# Computed densities of states near the Fermi level of crystals that contain lithium

Calculations with rSCAN in VASP supplied the densities of states near the Fermi level shown here for 12 crystals that contain lithium. Structures used here were relaxed beforehand with PBEsol. Values of mean atomic mass follow from the formula alone.

```
crystal     structure  DOS within 0.2 eV of the Fermi level (states/eV per atom)  mean atomic mass (u)
LiFePt2        P4/mmm                                                      0.596                113.24
LiLaVAs2         Pmmm                                                      0.468                 69.33
LiMgIn2         F-43m                                                      0.459                 65.22
Li2Ag4O3        P-3m1                                                      0.442                 54.82
Li2WSnTe6          R3                                                      0.436                108.20
Li4GaIn2Sb       R-3m                                                      0.287                 56.11
Li2AuGe         F-43m                                                      0.247                 70.87
Li2NbAgO4       P-6m2                                                      0.183                 34.83
LiAg2BN2       I4/mmm                                                      0.149                 43.58
Li2PdH2        I4/mmm                                                      0.074                 24.46
LiMn2InO4        Pmm2                                                      0.064                 36.95
Li3Ag3AsP        P3m1                                                      0.025                 56.29
```

LiFePt2 has the highest density of states near the Fermi level in the table, at 0.596 states/eV per atom, and Li3Ag3AsP the lowest, at 0.025 states/eV per atom. Mean atomic mass and density of states near the Fermi level tend to rise together here: where the mean atomic mass is higher, the density of states near the Fermi level is usually higher too. Consider Li3Ag3AsP and Li2NbAgO4. Although the mean atomic mass of Li3Ag3AsP is higher (56.29 u against 34.83 u), its density of states near the Fermi level is lower: 0.025 states/eV per atom against 0.183 states/eV per atom. For Li4GaIn2Sb and Li3Ag3AsP, the mean atomic mass hardly differs (56.11 u against 56.29 u), while the density of states near the Fermi level does (0.287 states/eV per atom against 0.025 states/eV per atom).